This section reports minimum direct gaps of 18 crystals of three elements, computed with r2SCAN in GPAW. Mean atomic masses in the table are derived from the formulae, not from the calculations.

| crystal | structure | minimum direct gap (eV) | mean atomic mass (u) |
|---|---|---|---|
| AlGa2Sb3 | Pm | 0.7 | 88.6 |
| ZrSnO3 | cubic perovskite | 2.1 | 51.6 |
| Ga2AsP | Pmn2_1 | 1.5 | 61.3 |
| YSc2N3 | I4/mmm | 0.7 | 36.8 |
| RbK2Cl3 | Immm | 5.7 | 45.0 |
| MgZn3O4 | Pmc2_1 | 1.8 | 35.6 |
| MgBeSe2 | P3m1 | 3.3 | 47.8 |
| ScAuGe | half-Heusler | 1.0 | 104.9 |
| MgTiO3 | Pnma | 2.9 | 24.0 |
| WMoO6 | Pc | 2.2 | 47.0 |
| Zr3HfSe8 | C2/m | 0.6 | 90.3 |
| HgPbS2 | R3m | 1.2 | 118.0 |
| CuAgS | Cmcm | 0.5 | 67.8 |
| Ga3AsP2 | Imm2 | 1.8 | 57.7 |
| Ba2HgH6 | I4/mmm | 1.8 | 53.5 |
| YTaS4 | C2/c | 1.0 | 66.3 |
| Na3GaF6 | Fm-3m | 6.4 | 25.3 |
| Sc2Sn2Se5 | Cm | 1.2 | 80.2 |

In this table the minimum direct gap is largest for Na3GaF6 and smallest for CuAgS, with values of 6.4 eV and 0.5 eV. The minimum direct gap and the mean atomic mass broadly move in opposite directions: a larger minimum direct gap usually comes with a lower mean atomic mass. A counterexample is Ga3AsP2 against YSc2N3: its minimum direct gap is larger (1.8 eV against 0.7 eV), but its mean atomic mass of 57.7 u is higher than the 36.8 u of YSc2N3. One more exception is given by HgPbS2 and CuAgS. Although the minimum direct gap of HgPbS2 is larger (1.2 eV compared with 0.5 eV), the mean atomic mass of HgPbS2 is higher (118.0 u compared with 67.8 u).